For 11 crystals of three elements, the Young's modulus, Debye temperature, bulk modulus and volume per atom given below were calculated with r2SCAN using the unnamed plane-wave code.

```
crystal           Young's modulus (GPa)  elastic Debye temperature (K)  bulk modulus (GPa)  volume per atom (Å³)
GaIn3O6 (R-3)                    182.11                            461               145.7                12.387
Ta2WN3 (R32)                     546.01                            566               372.8                10.559
ScIn3N4 (Pm-3m)                  286.90                            560               191.7                12.345
NbWSi4 (P4/mmm)                  409.73                            649               205.7                13.979
Ta4NiPt (I422)                   277.27                            333               240.9                16.538
Ag2AuSn (P-6m2)                   23.68                            107                85.2                19.494
HfNbB4 (P6/mmm)                  550.60                            785               275.8                 9.538
ScInN2 (P4/mmm)                  313.12                            637               198.3                12.047
Sn2AsP (P4/mmm)                   99.16                            290                77.3                22.614
TiAl2Cu (P4/mmm)                 206.71                            569               127.2                14.455
Ca3MgO4 (P4/mmm)                 210.23                            713               122.1                12.827
```

Crystals with a higher Young's modulus mostly have a higher bulk modulus as well. For ScInN2 and Ta4NiPt, the Young's modulus is 313.12 GPa and 277.27 GPa, and the bulk modulus is 198.3 GPa and 240.9 GPa. Here the crystal with the higher Young's modulus has the lower bulk modulus, against the tendency. The Young's modulus ranges from 23.68 GPa for Ag2AuSn to 550.60 GPa for HfNbB4.